### Computed elastic constant C44, elastic constant C13 and maximum zone-centre phonon frequency without LO shift of selected crystals of space group I4/mmm

Below are the elastic constant C44, elastic constant C13 and maximum zone-centre phonon frequency without LO shift of 10 crystals of space group I4/mmm. They were calculated, not measured. The method was PET-OMat-S, and the program was UPET. The mean atomic mass was taken from the formula. The calculations do not affect it.

| crystal | C44 (GPa) | mean atomic mass (u) | C13 (GPa) | max. phonon at Γ, no LO shift (cm⁻¹) |
|---|---|---|---|---|
| NiW2 | 63 | 142.12 | 203 | 177.2 |
| Pd3Pt5 | 66 | 161.83 | 196 | 213.3 |
| Ni2Mo | 114 | 71.11 | 173 | 243.7 |
| CoCu3 | 89 | 62.39 | 133 | 259.7 |
| VNi2 | 91 | 56.11 | 130 | 268.2 |
| Ti2CrN3 | 107 | 31.63 | 125 | 585.5 |
| TiCo2Si2 | 70 | 44.38 | 125 | 527.7 |
| Ba2Cu3As2O2 | 44 | 71.90 | 46 | 384.1 |
| Na3AuCl4 | 10 | 50.97 | 24 | 194.4 |
| BaMg4 | 16 | 46.91 | 17 | 208.7 |

The table shows a tendency. A higher elastic constant C13 usually comes with a higher mean atomic mass. VNi2 and Ba2Cu3As2O2 go against this tendency. VNi2 has the higher elastic constant C13, 130 GPa against 46 GPa. Yet its mean atomic mass is lower, 56.11 u against 71.90 u. The elastic constant C13 ranges from 17 GPa for BaMg4 to 203 GPa for NiW2.